### Calculated minimum direct gap, electron affinity and mean nearest-neighbour distance of single layers

The following table contains the minimum direct gap, electron affinity and mean nearest-neighbour distance of 10 single layers. None of the values are measured. They were obtained from calculations with AM05 in SIESTA 5.4.2.

| crystal | minimum direct gap (eV) | electron affinity (eV) | mean nearest-neighbour distance (Å) |
|---|---|---|---|
| MgCl2 | 6.3 | 1.9 | 2.53 |
| MgBr2 | 5.1 | 2.2 | 2.70 |
| MgI2 | 4.1 | 2.7 | 2.95 |
| ZnCd3Br8 | 3.7 | 3.3 | 2.71 |
| MoTe2 | 1.1 | 3.7 | 2.73 |
| Hg2WO4 | 2.6 | 3.9 | 1.94 |
| AgBiP2Se6 | 1.5 | 4.0 | 2.36 |
| Hg2MoO4 | 2.4 | 4.2 | 1.92 |
| ZnCd3F8 | 4.0 | 4.6 | 2.17 |
| NiRuCl6 | 0.4 | 5.7 | 2.29 |

Of all the entries, MgCl2 shows the smallest electron affinity and NiRuCl6 the largest, with values of 1.9 eV and 5.7 eV respectively. A larger electron affinity usually goes together with a smaller minimum direct gap in this table. A case that does not fit is that of ZnCd3F8 and MoTe2. The electron affinity is 4.6 eV for ZnCd3F8 and 3.7 eV for MoTe2, and the minimum direct gap is 4.0 eV and 1.1 eV, so the crystal with the larger electron affinity here has the larger minimum direct gap. Of the crystals listed, 3 contain magnesium. Their mean electron affinity is 2.3 eV, while the mean for all others is 4.2 eV.